Here we compare 11 crystals that contain aluminium by their mean nearest-neighbour distance, density and formation energy. The values are not measured but calculated, with PBE in the unnamed code. The mean atomic mass needs no calculation of this kind, since it follows from the formula alone. As a rule, PBE overestimates volumes a little, so the resulting densities are a little too low.

```
crystal,structure,mean nearest-neighbour distance (Å),density (g/cm³),mean atomic mass (u),formation energy (eV/atom)
Al2GaPd2Pt,Cmmm,2.6497,9.95,89,-0.7595
Al3Ga3Bi2As4,Cm,2.5309,5.26,84,-0.2281
AlGa7As6N2,R3m,2.2865,5.04,62,-0.1860
Al4Ni3Pt,Pm,2.4509,7.62,60,-0.6723
AlIn6BP6N2,Imm2,2.1788,4.68,59,-0.0969
AlGaSbN,P3m1,2.1254,5.12,58,-0.0580
KHf2AlO6,Fm-3m,2.2340,6.13,52,-2.2700
ScAlIn2N4,P2/c,2.1745,6.44,45,-0.4954
Al2Ga3InN6,P3m1,1.9519,5.30,38,-0.5995
YAl2N3,Cmcm,1.9958,4.64,31,-1.0424
MnAl2FeF10,C2/m,1.8424,3.38,25,-2.9117
```

- Crystals with a larger mean nearest-neighbour distance mostly have a higher mean atomic mass as well.
- The tendency has exceptions. One is Al4Ni3Pt, which has a larger mean nearest-neighbour distance than AlGa7As6N2 (2.4509 Å against 2.2865 Å) but a mean atomic mass of 60 u, lower than the 62 u of AlGa7As6N2.
- No crystal in the table exceeds Al2GaPd2Pt in mean nearest-neighbour distance, which reaches 2.6497 Å there, and none falls below MnAl2FeF10, at 1.8424 Å.